Using PBEsol in VASP, we calculated the formation energy, volume per atom and minimum direct gap of 7 crystals of space group I4/m, and the results are collected in the table below. Unlike the other columns, the mean atomic mass was not calculated but simply read off the chemical formula.

| crystal | mean atomic mass (u) | formation energy (eV/atom) | volume per atom (Å³) | minimum direct gap (eV) |
|---|---|---|---|---|
| Zr4HfO10 | 47 | −3.542 | 10.8 | 3.64 |
| Lu2ScAlO6 | 52 | −3.345 | 10.9 | 3.58 |
| Mg2ZrTiO6 | 28 | −2.843 | 11.3 | 2.53 |
| YAl4N5 | 27 | −1.287 | 9.7 | 2.56 |
| SnS2 | 61 | −0.344 | 26.5 | 0.27 |
| Ga2Te5 | 111 | −0.212 | 30.1 | 0.73 |
| In2Te5 | 124 | −0.196 | 33.2 | 0.83 |

On the whole, crystals with a larger volume per atom also have a higher mean atomic mass, though the rule is not strict. One pair that breaks the pattern is Mg2ZrTiO6 and Zr4HfO10. Although Mg2ZrTiO6 has a larger volume per atom (11.3 Å³, compared with 10.8 Å³ for Zr4HfO10), its mean atomic mass is lower (28 u, compared with 47 u).

The volume per atom spans the range from 9.7 Å³ for YAl4N5 to 33.2 Å³ for In2Te5. Those 3 crystals that contain oxygen come out at 11.0 Å³ for the mean volume per atom, and the remaining crystals at 24.9 Å³.